## Calculated ionisation energy and band gap for films that contain gallium

We now look at 11 films that contain gallium. Their ionisation energy and band gap, as given below, come from PBE+D3 calculations carried out in CP2K. Before these calculations, the structures were relaxed with a different method, PBE.

```
crystal,crystal structure,film,ionisation energy (eV),band gap (eV)
Ga2SbP(11-20),P3m1,6.2 Å,5.01,0.4
Al3Ga3Sb3As2P(10-10),P31m,12.5 Å,4.63,0.6
Al2Ga2InSb5(100),Imm2,8.9 Å,4.63,0.8
GaInSb2(11-20),P3m1,9.1 Å,4.74,0.9
GaInAs2(11-20),R3m,8.4 Å,4.95,0.9
AlGaInN3(11-20),P3m1,9.9 Å,5.32,1.0
Ga5SbAs2P2(11-20),R3m,8.1 Å,4.96,1.0
Ga4SbAsP2(11-20),R3m,8.1 Å,4.90,1.1
Al2Ga2InAs5(010),Cm,4.1 Å,5.42,1.7
GaInS3(010),Cm,3.8 Å,6.20,2.2
GaAl3N4(11-20),P3m1,6.3 Å,5.88,2.5
```

For the 6 crystals that contain antimony, the mean ionisation energy comes to 4.81 eV. The remaining crystals average 5.55 eV. There is a general tendency for the band gap to be larger in crystals whose ionisation energy is higher. Compare Ga2SbP(11-20) with GaInSb2(11-20). Although the ionisation energy of Ga2SbP(11-20) (5.01 eV) is higher than that of GaInSb2(11-20) (4.74 eV), the band gap of Ga2SbP(11-20) (0.4 eV) is smaller than that of GaInSb2(11-20) (0.9 eV).